### Calculated longitudinal speed of sound, elastic constant C11 and bulk modulus for crystals that contain oxygen

The table lists longitudinal speed of sound, elastic constant C11 and bulk modulus for 18 crystals that contain oxygen. I calculated every value with PBEsol, running VASP.

| crystal | longitudinal speed of sound (km/s) | C11 (GPa) | bulk modulus (GPa) |
|---|---|---|---|
| CaNbO3 (cubic perovskite) | 7.69 | 392 | 192.8 |
| SrCaNb2O6 (Fm-3m) | 7.43 | 384 | 191.2 |
| Al6TeO12 (R-3) | 9.07 | 381 | 222.6 |
| ScAlGa2O6 (R3) | 8.10 | 367 | 210.7 |
| NbAlO4 (I-4m2) | 7.84 | 364 | 184.9 |
| ScAl2BiO6 (R3) | 6.78 | 350 | 168.5 |
| Y2ScAlO6 (P4/mmm) | 8.17 | 343 | 191.9 |
| MgSnB2O6 (R-3) | 7.59 | 331 | 147.1 |
| Ca2AlSbO6 (Fm-3m) | 8.17 | 325 | 177.6 |
| ScAlGaBiO6 (R3) | 6.22 | 315 | 160.7 |
| Ba2TaBiO6 (Fm-3m) | 5.23 | 277 | 139.0 |
| Mg2Ga3InO8 (R-3m) | 6.97 | 274 | 164.4 |
| GaWBiO6 (P312) | 5.28 | 268 | 144.5 |
| TiSnPb2O6 (P4mm) | 4.78 | 264 | 122.2 |
| Sr2CaMoO6 (Fm-3m) | 6.04 | 264 | 126.5 |
| Ba2ZnMoO6 (Fm-3m) | 5.80 | 199 | 142.0 |
| SrPbO2 (P4/mmm) | 4.54 | 161 | 97.9 |
| SrWO4 (I4_1/a) | 4.22 | 120 | 71.6 |

CaNbO3 has the highest elastic constant C11 in the table, at 392 GPa, and SrWO4 the lowest, at 120 GPa. Crystals with a higher bulk modulus mostly have a higher elastic constant C11 as well, though not in every case. Al6TeO12 doesn't follow this. Its bulk modulus is higher than that of CaNbO3 (222.6 GPa against 192.8 GPa), yet its elastic constant C11, 381 GPa, is lower than the 392 GPa of CaNbO3. Averaged over the 3 crystals that contain niobium, the elastic constant C11 comes to 380 GPa. For the rest it is 283 GPa.